### Point defects in crystals that contain sulfur: calculated maximum atomic spin moment and maximum gap near the Fermi level

Listed below are 7 point defects in crystals that contain sulfur together with their maximum atomic spin moment and maximum gap near the Fermi level. These quantities were computed at the HSE06+D3(BJ) level, and the unnamed code was used for all calculations. The atomic positions and cell parameters had been optimized with r2SCAN+D3(BJ) before these calculations were performed.

| crystal | crystal structure | defect | max. spin moment of an atom (μB) | max. gap near the Fermi level (eV) |
|---|---|---|---|---|
| Ti2Sn3Se4S6 | P3m1 | S vacancy (site 2 of 6), cell of 44 atoms | 0.599 | 0.3 |
| GeS2 | P4_2/nmc | Cr-doped, cell of 24 atoms | 2.107 | 0.9 |
| Pt2Sn3S10 | C2/m | As-doped, cell of 45 atoms | 0.360 | 1.1 |
| As2S3 | P2_1/c | Cd-doped, cell of 40 atoms | 0.288 | 1.3 |
| Al3Ga5Se4S4 | P3m1 | P-doped, cell of 48 atoms | 0.235 | 0.8 |
| AlGa7Se5S3 | P3m1 | Ge-doped, cell of 48 atoms | 0.173 | 0.6 |
| SiS2 | P2_1/c | Bi-doped, cell of 36 atoms | 0.226 | 2.3 |

Of all entries, Bi-doped SiS2 shows the largest maximum gap near the Fermi level (2.3 eV) and the S vacancy in Ti2Sn3Se4S6 the smallest (0.3 eV). The maximum gap near the Fermi level does not vary in any systematic way with the maximum atomic spin moment for these crystals. The mean maximum gap near the Fermi level amounts to 0.6 eV for the 3 crystals that contain selenium and to 1.4 eV for the others.